## Calculated density of states near the Fermi level and volume per atom of crystals of space group P4/nmm

This table covers 10 crystals of space group P4/nmm. For each of them it gives the density of states near the Fermi level and volume per atom. The values come from PBEsol calculations run in VASP 6.6.1.

| crystal | DOS within 0.2 eV of the Fermi level (states/eV per atom) | volume per atom (Å³) |
|---|---|---|
| NaZnBi | 0.16 | 25.407 |
| BaZn2Sn2 | 0.28 | 24.846 |
| NaZnSb | 0.11 | 23.836 |
| LaGaRu | 0.47 | 22.066 |
| SrAu2As2 | 0.36 | 21.623 |
| CuAuBi | 0.36 | 19.458 |
| NdClO | 1.89 | 17.486 |
| ZnCdO2 | 0.18 | 14.341 |
| PtRu | 0.86 | 14.157 |
| NiRu2 | 1.23 | 12.446 |

The largest volume per atom in the table belongs to NaZnBi, with 25.407 Å³. The smallest belongs to NiRu2, with 12.446 Å³. In most pairs of crystals, the one with the higher density of states near the Fermi level has the smaller volume per atom. An exception appears with LaGaRu and ZnCdO2. With 0.47 states/eV per atom, LaGaRu has the higher density of states near the Fermi level, while ZnCdO2 has 0.18 states/eV per atom. The volume per atom of LaGaRu, 22.066 Å³, is larger than the 14.341 Å³ of ZnCdO2. The tendency also fails for NdClO relative to PtRu. Here NdClO is the crystal with the higher density of states near the Fermi level, 1.89 states/eV per atom as opposed to 0.86 states/eV per atom. Its volume per atom, however, is larger than that of PtRu, with 17.486 Å³ as opposed to 14.157 Å³. The mean volume per atom is 16.223 Å³ for the 3 crystals that contain ruthenium. For the rest it is 21.000 Å³.